## Table of minimum direct gap and ionisation energy for films with (11-20) faces

In this exercise we look at 8 films with (11-20) faces. Their minimum direct gap and ionisation energy were calculated with PBE, using GPAW, and are listed in the table. Before these calculations, the structures had been relaxed with another method, r2SCAN.

```
crystal,crystal structure,film,minimum direct gap (eV),ionisation energy (eV)
MgTe(11-20),wurtzite,11.5 Å,2.627,5.9
PbSbAsO6(11-20),P312,10.4 Å,2.574,6.8
Zn2TeSe(11-20),R3m,8.3 Å,1.752,5.4
SiGe(11-20),P-6m2,"11.7 Å, H-capped",1.522,4.5
PbS(11-20),P6_3mc,6.2 Å,1.179,5.0
Al2GaAs3(11-20),P3m1,10.1 Å,1.143,5.1
MgGeN2(11-20),R3m,9.6 Å,0.773,4.8
BaAgAs(11-20),P6_3/mmc,9.0 Å,0.419,3.3
```

The minimum direct gap ranges from 0.419 eV for BaAgAs(11-20) to 2.627 eV for MgTe(11-20). In most cases, a crystal with a larger minimum direct gap also has a higher ionisation energy. The tendency does not hold for SiGe(11-20) and Al2GaAs3(11-20): SiGe(11-20) has the larger minimum direct gap, 1.522 eV against 1.143 eV, but a lower ionisation energy, 4.5 eV against 5.1 eV.